For 18 crystals that contain manganese, the density of states near the Fermi level and net spin moment per atom were calculated with r2SCAN in GPAW 26.7.0. The results follow. Relaxation of the structures was done separately, with PBEsol, before the present calculations.

| crystal | structure | DOS within 0.2 eV of the Fermi level (states/eV per atom) | net moment per atom (μB) |
|---|---|---|---|
| Mn3CrTe4 | P-3m1 | 0.35 | 2.04 |
| MnFe2Pd3 | Pmmm | 0.53 | 1.87 |
| Mn4Co2SiSn | P-4m2 | 0.90 | 1.74 |
| Mn3N2 | I4/mmm | 0.61 | 1.72 |
| Mn3GaCo4 | P4/mmm | 0.58 | 1.50 |
| MnNiSb | half-Heusler | 0.25 | 1.34 |
| Mn3GaC | Pm-3m | 0.82 | 1.27 |
| Mn2GaAgTe4 | I-42m | 0.03 | 1.25 |
| MnCuAs | Pmm2 | 0.41 | 1.14 |
| MnNiAuGe | F-43m | 0.50 | 1.08 |
| MnGaPt2 | Heusler | 0.43 | 1.07 |
| MnGaCo2 | Heusler | 0.58 | 1.07 |
| MnNi2Sb | Heusler | 0.48 | 1.05 |
| MnAlCo2 | Heusler | 0.52 | 1.02 |
| MnCoSb | half-Heusler | 0.56 | 1.02 |
| MnPd5 | Cmmm | 0.79 | 0.90 |
| Na2MnCoAs2 | P-4m2 | 0.57 | 0.80 |
| MnCu2SnSe4 | I-42m | 0.10 | 0.61 |

No clear relation between density of states near the Fermi level and net spin moment per atom is apparent in this table.